# Substitution energy, change in volume per atom and distance to the site's neighbours of oxygen-doped crystals

The following table gives the substitution energy, change in volume per atom and distance to the site's neighbours for 17 oxygen-doped crystals. Every entry is the result of a MACE-MPA-0+D3(BJ) calculation performed with MACE.

| crystal | crystal structure | defect | substitution energy (eV) | change in volume (%) | mean distance to neighbours (Å) |
|---|---|---|---|---|---|
| ZrHfSe3S3 | Pm | O-doped, cell of 32 atoms | -1.774 | 0.81 | 2.5443 |
| ZrNCl | R-3m | O-doped, cell of 24 atoms | -0.471 | -0.06 | 2.4285 |
| Y2ScInN4 | I-4m2 | O-doped, cell of 32 atoms | -3.422 | 0.07 | 2.4106 |
| Sc2InN3 | I4/mmm | O-doped, cell of 30 atoms | -3.208 | -0.38 | 2.3178 |
| YScAlN3 | P3m1 | O-doped, cell of 24 atoms | -3.318 | -0.75 | 2.3142 |
| YScAl2N4 | R-3m | O-doped, cell of 32 atoms | -2.830 | -0.16 | 2.2675 |
| GaIn3N4 | P3m1 | O-doped, cell of 32 atoms | -2.632 | 0.35 | 2.2342 |
| Sc3AlN4 | I4/mmm | O-doped, cell of 32 atoms | -3.298 | -0.37 | 2.2332 |
| SnS2 | P6_3mc | O-doped, cell of 24 atoms | -1.145 | -0.98 | 2.2118 |
| InSbS | C2/m | O-doped, cell of 36 atoms | -0.957 | -1.31 | 2.1636 |
| GaInN2 | P3m1 | O-doped, cell of 36 atoms | -2.726 | 0.02 | 2.1401 |
| GaN | zinc blende | O-doped, cell of 32 atoms | -1.880 | 0.69 | 2.0494 |
| SiC | R3m | O-doped, cell of 70 atoms | -1.342 | 0.05 | 2.0161 |
| GaAlN2 | Cm | O-doped, cell of 36 atoms | -1.992 | 0.55 | 2.0157 |
| Si2GeN4 | Cc | O-doped, cell of 28 atoms | -1.811 | 0.76 | 1.8677 |
| Si3N4 | P6_3/m | O-doped, cell of 28 atoms | -1.858 | 0.56 | 1.8051 |
| SiS2 | Ibam | O-doped, cell of 36 atoms | -2.394 | -0.96 | 1.6922 |

The largest change in volume per atom in the table belongs to O-doped ZrHfSe3S3 and the smallest to O-doped InSbS. Between distance to the site's neighbours and change in volume per atom the table shows no evident connection.

All defect energies refer to neutral defects, with atoms exchanged with the pure elements.